The following table reports calculated values of the bulk modulus, Young's modulus and volume per atom for 19 crystals that contain molybdenum, obtained at the PET-OMat-S level in UPET.

```
crystal              bulk modulus (GPa)  Young's modulus (GPa)  volume per atom (Å³)
Zr3V2MoSi3 (Amm2)                   155                  206.1                  16.6
ReMo2 (Fmmm)                        277                  287.9                  15.5
WMoO6 (Cmmm)                        161                  259.8                  15.4
MoSiGe (P2_1/m)                     164                  259.6                  15.2
NbPd2MoSi2 (Pmn2_1)                 194                  206.8                  14.9
V3Mo5 (Im-3m)                       229                  194.6                  14.8
Ta2MoSi5Ge (Cm)                     177                  312.6                  14.6
Al2RhMo (P4/mmm)                    170                  181.3                  14.5
WMo3O12 (P1)                         42                   77.5                  14.0
Re2MoO9 (P4/mmm)                    223                  314.5                  13.7
TiMoN (C2)                          196                  209.8                  12.3
ZrNb2MoN4 (P3m1)                    279                  383.5                  11.2
Hf5WMo2N8 (Pm)                      289                  468.4                  11.2
NbWMoC3 (P-6m2)                     328                  504.5                  10.9
Zr2Ti3MoN6 (Cm)                     251                  323.7                  10.6
W3MoN4 (P-6m2)                      358                  354.0                  10.3
VMoC2 (P3m1)                        324                  463.7                   9.9
VMo2N3 (Pmn2_1)                     358                  467.2                   9.7
TiVMoN3 (P3m1)                      288                  304.6                   9.5
```

TiVMoN3 has the smallest volume per atom in the table, 9.5 Å³, whereas that of Zr3V2MoSi3, 16.6 Å³, is the largest. Taken together, the entries show the volume per atom falling as the bulk modulus grows in most cases, so that a higher bulk modulus mostly goes with a smaller volume per atom. One pair that goes against it is ReMo2 and WMo3O12. Although ReMo2 has the higher bulk modulus, 277 GPa compared with 42 GPa, its volume per atom of 15.5 Å³ is larger than the 14.0 Å³ of WMo3O12. Although the bulk moduli of ReMo2 (277 GPa) and ZrNb2MoN4 (279 GPa) are almost equal, their volumes per atom differ markedly, at 15.5 Å³ and 11.2 Å³.

Calculations such as these say nothing about whether all of the crystals can be made, and some remain purely hypothetical.